### Calculated density of states near the Fermi level, density and volume per atom for crystals that contain chromium

This page collects calculated density of states near the Fermi level, density and volume per atom for 8 crystals that contain chromium. The calculations used RPBE in SIESTA 5.4.2.

```
crystal  structure  DOS within 0.2 eV of the Fermi level (states/eV per atom)  density (g/cm³)  volume per atom (Å³)
CrMoN2        Pmm2                                                      0.685            7.796                 9.370
VCrO4         Cmmm                                                      0.366            4.626                 9.988
NbCrO4        Cmmm                                                      0.141            5.151                11.224
TaCrO4        Cmmm                                                      0.062            7.306                11.249
Cr3GaN       Pm-3m                                                      1.066            6.957                11.444
CrP           Pnma                                                      0.902            5.549                12.415
ZrCrF6       Fm-3m                                                      0.537            2.954                18.075
CrAu4         I4/m                                                      0.424           15.251                18.289
```

In these crystals, volume per atom and density of states near the Fermi level do not appear to be related in any clear way. Among the entries, 3 contain oxygen. Their volume per atom averages 10.820 Å³, while the other crystals average 13.919 Å³.